Below are calculated values of effective hole mass and band gap for 10 crystals that contain tin. The calculations used LDA in SIESTA 5.4.2. The geometries used here come from an earlier relaxation with PBEsol. The mean atomic mass needs no calculation. The formula fixes it.

```
crystal,structure,mean atomic mass (u),hole mass (mₑ),band gap (eV)
Ge4SnTe5,Cm,105,0.069,0.337
HfSiSn2O8,Cmm2,48,1.658,1.817
HfGeSn2O8,P2/m,51,1.650,1.260
Zn2GeSnN4,Pc,47,0.350,1.038
HfSnPb2O6,P4mm,81,1.013,2.287
ZnSnBi2O6,R3,70,2.093,2.982
HfSn2O6,P-3m1,57,1.319,1.401
GeSn3O8,Pmmm,46,1.531,0.435
Mg2SiSnO6,R3,29,2.034,3.464
HfSnO4,Pmmm,60,1.675,1.711
```

In this table, the effective hole mass tends to be larger where the band gap is larger. HfSnPb2O6 has a larger band gap than HfGeSn2O8, at 2.287 eV against 1.260 eV. Yet its effective hole mass is smaller, at 1.013 mₑ against 1.650 mₑ.

The largest effective hole mass here is 2.093 mₑ, for ZnSnBi2O6. The smallest is 0.069 mₑ, for Ge4SnTe5. The mean effective hole mass is 0.900 mₑ for the 4 crystals that contain germanium. It is 1.632 mₑ for the remaining ones.

The calculations say nothing about whether these crystals can be made. Some have only been computed.